For this table I ran ABINIT with PBEsol on 10 films with (010) faces and took their density of states near the Fermi level, band gap and surface energy from the output.

```
crystal,crystal structure,film,DOS within 0.2 eV of the Fermi level (states/eV per atom),band gap (eV),surface energy (J/m²)
CeSi(010),Pnma,5.8 Å,4.004,0.0,1.2
TiNbMo2(010),Imm2,8.8 Å,1.092,0.0,2.6
NbWMo(010),Fmm2,6.8 Å,1.042,0.0,3.2
WMo(010),Cmme,4.4 Å,0.975,0.0,3.2
Ba3Al2Si2(010),Immm,12.5 Å,0.695,0.0,0.8
Nb2AsP(010),Imm2,6.8 Å,0.581,0.0,2.7
ZrSi(010),Cmcm,4.9 Å,0.506,0.0,2.0
PdPt5Ge3(010),Amm2,17.3 Å,0.283,0.0,1.6
ZrTiC2(010),Pmmn,6.8 Å,0.190,0.0,1.8
Hf2TiC3(010),Immm,6.8 Å,0.169,0.0,1.9
```

As far as I can tell, knowing the density of states near the Fermi level of a crystal in this set tells you little about its surface energy. The 3 crystals that contain molybdenum have a mean surface energy of 3.0 J/m². For the others it is 1.7 J/m².